## Distance to the site's neighbours and change in volume per atom of point defects in crystals that contain indium

Listed are 9 point defects in crystals that contain indium with their distance to the site's neighbours and change in volume per atom, as calculated with LDA in CP2K.

\begin{tabular}{lrrrr}
\hline
crystal & crystal structure & defect & mean distance to neighbours (Å) & change in volume (\%) \\
\hline
InAlN2 & P3m1 & O-doped, cell of 36 atoms & 2.09 & 0.722 \\
Ga3In2N5 & R3m & 20\% O & 2.14 & 1.042 \\
Ga2InBP4 & Pmm2 & 12.5\% Zn & 2.28 & -0.556 \\
AlInCdO4 & R3m & 25\% Cl, +1.5\% biaxial strain in the (0001) plane & 2.44 & 18.998 \\
Ga3In2Sb5 & Imm2 & 20\% Ge & 2.46 & -4.677 \\
AlIn2SbP2 & Imm2 & Ge-doped, cell of 30 atoms & 2.51 & -1.553 \\
GaIn3Se4 & Pm & 8.33\% Sn & 2.64 & 0.201 \\
InP & rock salt & Pb-doped, cell of 32 atoms & 2.79 & 0.806 \\
In2Te5 & Cmc2\_1 & 12.5\% Sn & 2.95 & -0.507 \\
\hline
\end{tabular}

The table shows no clear relation between change in volume per atom and distance to the site's neighbours. O-doped InAlN2 has the smallest distance to the site's neighbours (2.09 Å), and In2Te5 with 12.5% Sn the largest (2.95 Å).